## Estimated Vickers hardness and Poisson's ratio for a set of crystals of 5 elements

Below you will find 8 crystals of 5 elements, together with their estimated Vickers hardness and Poisson's ratio. These numbers were calculated using MACE 0.3.16 and MACE-MPA-0+D3(BJ). The mean atomic mass is fixed by the formula alone, so it does not depend on the calculations.

| crystal | structure | estimated Vickers hardness (GPa) | Poisson's ratio | mean atomic mass (u) |
|---|---|---|---|---|
| AlGaIn2Sb3As | Pm | 3.2 | 0.3214 | 96 |
| AlGa3In2Sb3As3 | Cm | 3.8 | 0.3029 | 88 |
| AlGa3In2Sb2As4 | Cm | 4.0 | 0.3063 | 84 |
| Al3In3Sb2As2P2 | Cm | 4.0 | 0.3250 | 73 |
| Al2Ga5InSb2P6 | Pm | 4.3 | 0.3266 | 59 |
| AlGa2InSbP3 | Pm | 4.4 | 0.3219 | 62 |
| Al3Ga2InAs5P | Cm | 5.1 | 0.3134 | 62 |
| Al3Ga2InAs2P4 | P1 | 6.0 | 0.3034 | 51 |

The Poisson's ratio ranges from 0.3029 for AlGa3In2Sb3As3 up to 0.3266 for Al2Ga5InSb2P6. Sorting the table by mean atomic mass does not put the Poisson's ratio into any recognisable order.